## The calculated band gaps of a set of crystals that contain sodium

Using r2SCAN in GPAW 26.7.0, we calculated the band gaps of 10 crystals that contain sodium, and the results are collected in the table below. The mean atomic mass needs no calculation of this kind, as it follows from the formula alone.

| crystal | structure | band gap (eV) | mean atomic mass (u) |
|---|---|---|---|
| Na2TiMoO6 | P4/mmm | 0.0 | 29 |
| Ba3NaN | P6_3/mmc | 0.0 | 90 |
| NaHgBr2 | R-3m | 0.0 | 96 |
| NaLi5 | P-62m | 0.0 | 10 |
| NaScHfTiO6 | F-43m | 1.5 | 39 |
| Na3In2CoO6 | C2/m | 2.2 | 38 |
| Na4PbO3 | Cc | 2.4 | 43 |
| NaLiC2 | Imm2 | 3.8 | 13 |
| Na2ZnBr4 | Pnma | 4.5 | 62 |
| NaScF4 | P-6 | 6.6 | 24 |

As far as this table goes, the band gap and the mean atomic mass seem to be unrelated.